**Table of band gap, ionisation energy and electron affinity for films with (100) faces**

For 15 films with (100) faces, the table gives the band gap, ionisation energy and electron affinity as calculated in VASP at the LAK level. Before the calculations, each structure was relaxed using PBEsol.

| crystal | crystal structure | film | band gap (eV) | ionisation energy (eV) | electron affinity (eV) |
|---|---|---|---|---|---|
| TiSiO4(100) | Cmmm | 12.5 Å | 1.80 | 8.044 | 6.240 |
| CaMnO3(100) | Pnma | 5.3 Å | 1.39 | 5.929 | 4.543 |
| GaInS2(100) | Pmn2_1 | 7.6 Å | 1.68 | 6.037 | 4.354 |
| HfWO4(100) | P2_1 | 9.8 Å | 0.48 | 4.712 | 4.229 |
| Ag2GeS3(100) | Cmc2_1 | 11.7 Å | 1.71 | 5.864 | 4.158 |
| SiGe5(100) | Imm2 | 8.0 Å, H-capped | 1.72 | 4.698 | 2.976 |
| MgPbO2(100) | P4/nmm | 4.0 Å | 2.03 | 4.860 | 2.834 |
| LaCuSeO(100) | P4/nmm | 4.0 Å | 1.29 | 4.038 | 2.748 |
| ZrO2(100) | P4_2/nmc | 7.2 Å | 4.08 | 6.218 | 2.137 |
| BaCaH2Cl2(100) | – | 9 Å, Ca at the surface | 4.49 | 6.316 | 1.830 |
| Li3ICl2(100) | I4/mmm | 3.9 Å | 3.88 | 5.657 | 1.773 |
| HfO2(100) | P4_2/nmc | 8.9 Å | 3.65 | 5.388 | 1.742 |
| SrLaGaO4(100) | I4mm | 3.8 Å | 3.29 | 4.838 | 1.551 |
| BaSrH2Cl2(100) | – | 9 Å, Sr at the surface | 4.55 | 5.909 | 1.357 |
| BaHCl(100) | – | 9 Å, Ba at the surface | 4.15 | 5.107 | 0.954 |

The band gap ranges from 0.48 eV for HfWO4(100) to 4.55 eV for BaSrH2Cl2(100). There is a tendency for the electron affinity to be smaller when the band gap is larger. TiSiO4(100) and LaCuSeO(100) go against this tendency. TiSiO4(100) has the larger band gap (1.80 eV against 1.29 eV), yet its electron affinity is larger: 6.240 eV against 2.748 eV.